Here is what I got for 8 crystals with the Heusler structure. The table lists their elastic constant C44, maximum zone-centre phonon frequency without LO shift, Fermi velocity and elastic constant C11, all calculated with PBEsol in VASP.

<table>
<tr><th>crystal</th><th>C44 (GPa)</th><th>max. phonon at Γ, no LO shift (cm⁻¹)</th><th>mean Fermi velocity (×10⁵ m/s)</th><th>C11 (GPa)</th></tr>
<tr><td>Li2CuBi</td><td>41.5</td><td>332.70</td><td>7.42</td><td>41.5</td></tr>
<tr><td>MgCdAg2</td><td>58.3</td><td>215.92</td><td>13.76</td><td>93.0</td></tr>
<tr><td>YInAu2</td><td>39.6</td><td>152.26</td><td>8.36</td><td>126.1</td></tr>
<tr><td>LiZn2Ru</td><td>83.2</td><td>411.88</td><td>5.24</td><td>144.3</td></tr>
<tr><td>MnNi2Si</td><td>80.7</td><td>290.85</td><td>3.91</td><td>201.1</td></tr>
<tr><td>TaNi2Pb</td><td>65.3</td><td>158.44</td><td>4.65</td><td>201.9</td></tr>
<tr><td>LiCo2Sn</td><td>99.7</td><td>439.91</td><td>3.14</td><td>203.3</td></tr>
<tr><td>RuWSi2</td><td>57.1</td><td>321.90</td><td>4.74</td><td>382.2</td></tr>
</table>

In general, the elastic constant C11 goes down as the Fermi velocity goes up. Where the Fermi velocity is higher, the elastic constant C11 tends to be lower. One case that doesn't fit is RuWSi2 compared with MnNi2Si. The Fermi velocity of RuWSi2 is 4.74 ×10⁵ m/s and that of MnNi2Si is 3.91 ×10⁵ m/s, but the elastic constant C11 of RuWSi2 (382.2 GPa) is higher than the 201.1 GPa of MnNi2Si. MgCdAg2 has the highest Fermi velocity in the table at 13.76 ×10⁵ m/s, and LiCo2Sn has the lowest Fermi velocity at 3.14 ×10⁵ m/s. TaNi2Pb and RuWSi2 are a good example that a similar Fermi velocity doesn't mean a similar elastic constant C11. The Fermi velocity values are 4.65 ×10⁵ m/s and 4.74 ×10⁵ m/s, the elastic constant C11 values 201.9 GPa and 382.2 GPa.